Crystals that contain selenium and their minimum optical phonon frequency and maximum zone-centre phonon frequency without LO shift

SevenNet 0.13.0 calculations with SevenNet-l3i5 supplied the minimum optical phonon frequency and maximum zone-centre phonon frequency without LO shift of the 13 crystals that contain selenium tabulated below.

| crystal | min. optical phonon at Γ (cm⁻¹) | max. phonon at Γ, no LO shift (cm⁻¹) |
|---|---|---|
| ZrCdSeC (P3m1) | 69 | 657.56 |
| ZrSe2 (P4_2/nmc) | 50 | 217.55 |
| HfGeSe4 (I4_1/a) | 41 | 217.33 |
| MgHgTeSe (Pmm2) | 31 | 246.28 |
| Cd2TeSe (P3m1) | 30 | 164.22 |
| HgSe (P3_221) | 19 | 215.74 |
| Cd4Hg2TeSe5 (P3m1) | 17 | 171.41 |
| Pb5Se4S (Immm) | -39 | 174.49 |
| RbAgSe (half-Heusler) | -45 | 134.52 |
| Sc2GaInSe6 (P-3m1) | -56 | 271.28 |
| Fe3Se2S (P-3m1) | -62 | 260.48 |
| Pd2TeSe (P-6m2) | -90 | 247.97 |
| SnPbSeO2 (P4/mmm) | -157 | 495.65 |

Across these crystals, maximum zone-centre phonon frequencies without LO shift and minimum optical phonon frequencies vary without evident connection. Between SnPbSeO2, at -157 cm⁻¹, and ZrCdSeC, at 69 cm⁻¹, lie all other minimum optical phonon frequencies of the table.

Imaginary phonon frequencies appear in the table with a negative sign. If one is present, the structure is not stable in the form shown.